This page collects calculated values of volume per atom, formation energy and density for 14 crystals that contain phosphorus. All calculations were carried out in VASP 6.6.1 with PBEsol.

```
crystal,volume per atom (Å³),formation energy (eV/atom),density (g/cm³)
In2BiP (P-4m2),31.14,0.007,6.3
GaIn2Sb2P (P3m1),29.44,-0.093,5.4
In6SbAs4P (Cm),28.73,-0.156,5.5
Al3GaBi2SbP (Cm),27.84,-0.068,5.4
Al2GaInSb2P2 (Cm),25.56,-0.173,4.4
Ga4SbAs2P (Pc),23.31,-0.265,5.2
ZnCd5As2P2 (Cmmm),23.14,0.044,6.0
Al4In2AsP5 (P3m1),22.42,-0.403,3.5
Al2GaInP4 (Amm2),21.52,-0.419,3.5
Ga2AsP (Pmc2_1),21.31,-0.346,4.8
Ga4AsP3 (I-42m),20.68,-0.380,4.5
InB5Sb4P2 (P3m1),17.92,0.273,5.5
Al4B4SbAsP6 (Imm2),16.83,-0.094,3.3
MgSiP2 (R-3m),16.39,-0.270,2.9
```

Crystals with a higher density tend to have a higher formation energy as well, although the trend is not without exceptions. A case that does not fit is the comparison of Ga2AsP (density 4.8 g/cm³, formation energy -0.346 eV/atom) with Al4B4SbAsP6 (density 3.3 g/cm³, formation energy -0.094 eV/atom), where the higher density is accompanied by a lower formation energy. The 5 crystals that contain aluminium have a mean density of 4.0 g/cm³, compared with 5.1 g/cm³ for the others.